### Mean nearest-neighbour distance, surface energy and electron affinity of films with (11-20) faces that contain arsenic

The numbers in this table are calculated, not measured: mean nearest-neighbour distance, surface energy and electron affinity for 16 films with (11-20) faces that contain arsenic, from LDA runs in GPAW.

| crystal | crystal structure | film | mean nearest-neighbour distance (Å) | surface energy (J/m²) | electron affinity (eV) |
|---|---|---|---|---|---|
| B2SbAs(11-20) | R3m | 7.0 Å | 2.0643 | 1.518 | 4.962 |
| GaBSbAs(11-20) | R3m | 7.6 Å | 2.1698 | 0.886 | 4.554 |
| CaBe2As2(11-20) | P-3m1 | 9.5 Å | 2.3510 | 0.875 | 3.257 |
| Ga2AsP(11-20) | R3m | 7.8 Å | 2.3567 | 0.858 | 4.347 |
| GaAlAs2(11-20) | R3m | 10.0 Å | 2.4246 | 0.857 | 4.635 |
| AlAs(11-20) | wurtzite | 18.0 Å | 2.4229 | 0.839 | 4.072 |
| Al2GaAsP2(11-20) | P3m1 | 3.9 Å | 2.3040 | 0.805 | 4.014 |
| BeSnAs2(11-20) | R3m | 7.9 Å | 2.3073 | 0.802 | 4.804 |
| Al2SbAs(11-20) | R3m | 10.4 Å | 2.4781 | 0.738 | 4.708 |
| AlGaInAs3(11-20) | P3m1 | 8.1 Å | 2.4520 | 0.726 | 4.269 |
| AlGaSbAs(11-20) | P3m1 | 8.3 Å | 2.4615 | 0.636 | 4.224 |
| In2SbAs(11-20) | R3m | 6.6 Å | 2.6482 | 0.581 | 4.807 |
| GaInSbAs(11-20) | R3m | 8.5 Å | 2.5409 | 0.477 | 4.184 |
| NaTiAsCl(11-20) | R3m | 7.0 Å | 2.5645 | 0.388 | 3.343 |
| InAgAsI(11-20) | R3m | 8.6 Å | 2.5714 | 0.387 | 4.261 |
| Zn2AsBr(11-20) | R3m | 4.1 Å | 2.3365 | 0.297 | 3.620 |

- In most cases the crystal with the larger mean nearest-neighbour distance has the lower surface energy.
- Not every pair follows it. For Al2SbAs(11-20) the mean nearest-neighbour distance is 2.4781 Å and for Zn2AsBr(11-20) it is 2.3365 Å, but the surface energy of Al2SbAs(11-20) (0.738 J/m²) is higher than that of Zn2AsBr(11-20) (0.297 J/m²).
- Of all crystals in the table, B2SbAs(11-20) has the highest surface energy (1.518 J/m²) and Zn2AsBr(11-20) the lowest surface energy (0.297 J/m²).
- The mean nearest-neighbour distance of CaBe2As2(11-20) (2.3510 Å) is almost that of Zn2AsBr(11-20) (2.3365 Å), while the surface energy is 0.875 J/m² for CaBe2As2(11-20) and 0.297 J/m² for Zn2AsBr(11-20).